### Crystals that contain niobium and their calculated Young's modulus and c-axis thermal expansion coefficient at 300 K

Using Quantum ESPRESSO with PBEsol, we computed the Young's modulus and c-axis thermal expansion coefficient at 300 K of 8 crystals that contain niobium, and the table reports the results.

\begin{tabular}{lrr}
\hline
crystal & Young's modulus (GPa) & c-axis thermal expansion coefficient at 300 K (×10⁻⁶/K) \\
\hline
NbIr (P4/mmm) & 307.70 & 6 \\
NbAlRu2 (P4/mmm) & 306.17 & 7 \\
TaNbMo2 (P4/mmm) & 245.86 & 5 \\
NaNbO2 (P6\_3/mmc) & 232.50 & 14 \\
LiNbO3 (P6\_3) & 223.97 & 6 \\
LiNbS2 (P6\_3/mmc) & 152.24 & 21 \\
NaNbS2 (P6\_3/mmc) & 130.44 & 17 \\
NaNbSe2 (P6\_3/mmc) & 106.02 & 19 \\
\hline
\end{tabular}

The highest Young's modulus in the table belongs to NbIr (307.70 GPa), and the lowest to NaNbSe2 (106.02 GPa). A larger c-axis thermal expansion coefficient at 300 K is mostly accompanied by a lower Young's modulus in this set, though not in every case. NbIr runs against this trend. Its c-axis thermal expansion coefficient at 300 K is larger than that of TaNbMo2 (6 ×10⁻⁶/K against 5 ×10⁻⁶/K), yet its Young's modulus is higher (307.70 GPa against 245.86 GPa). For NaNbO2 232.50 GPa, NaNbS2 130.44 GPa, NaNbSe2 106.02 GPa, which varies one element down a group of the periodic table, each step lowers the Young's modulus. Averaged over the 3 crystals that contain sodium, the Young's modulus is 156.32 GPa. For the remaining crystals, the average is 247.19 GPa.